Table of shear modulus and longitudinal speed of sound for crystals of space group Amm2

This table holds calculated shear modulus and longitudinal speed of sound for 14 crystals of space group Amm2, obtained with PET-OMat-S in UPET.

\begin{tabular}{lrr}
\hline
crystal & shear modulus (GPa) & longitudinal speed of sound (km/s) \\
\hline
TaNb4P5 & 118.8 & 6.9 \\
TiAl2CoNi2 & 73.3 & 6.5 \\
Y3Sc3FeSb2 & 33.5 & 4.5 \\
FeCoB & 116.1 & 7.0 \\
ZrCo2SnH6 & 30.0 & 4.5 \\
Hf2Ni8As3P & 65.8 & 5.2 \\
Cd3CoSe4 & 17.5 & 3.6 \\
TaV2Mn3Sn2 & 56.0 & 4.4 \\
Ta2Nb3CN4 & 201.4 & 7.4 \\
LaNbCoAu & 24.4 & 3.8 \\
CoNiB2 & 120.9 & 7.7 \\
In8As5P3 & 27.8 & 4.2 \\
AlB3N4 & 207.2 & 13.1 \\
Pd5RuGe3 & 36.6 & 4.5 \\
\hline
\end{tabular}

Of all entries, the longitudinal speed of sound was highest for AlB3N4 (13.1 km/s) and lowest for Cd3CoSe4 (3.6 km/s). Crystals with a higher longitudinal speed of sound mostly had a higher shear modulus as well. One exception was Y3Sc3FeSb2: its longitudinal speed of sound was higher than that of TaV2Mn3Sn2 (4.5 km/s against 4.4 km/s), yet its shear modulus was lower (33.5 GPa against 56.0 GPa).